The table below gives the density of states near the Fermi level, Fermi velocity, density and bulk modulus of 7 crystals that contain silver, which I calculated with r2SCAN in the unnamed code.

```
crystal,DOS within 0.2 eV of the Fermi level (states/eV per atom),mean Fermi velocity (×10⁵ m/s),density (g/cm³),bulk modulus (GPa)
MnAg (CsCl type),0.453,8.5,8.11,96
TiCuAg (P3m1),0.802,3.3,7.90,116
NiAgSn2 (P-3m1),0.392,8.2,8.47,89
AlAgPtRu (F-43m),0.852,3.8,12.08,200
AlAg2 (I4/mmm),0.207,12.8,8.22,110
CuAgIrRu (P3m1),0.730,4.9,13.56,205
Ag2RhIr (P3m1),0.857,4.1,13.72,179
```

I see a general tendency for the density of states near the Fermi level to decrease as the Fermi velocity increases. Ag2RhIr and TiCuAg go against this: Ag2RhIr has the higher Fermi velocity of the two (4.1 ×10⁵ m/s against 3.3 ×10⁵ m/s), yet its density of states near the Fermi level is higher (0.857 states/eV per atom against 0.802 states/eV per atom). I find the largest value of density of states near the Fermi level for Ag2RhIr, 0.857 states/eV per atom, and the smallest for AlAg2, 0.207 states/eV per atom.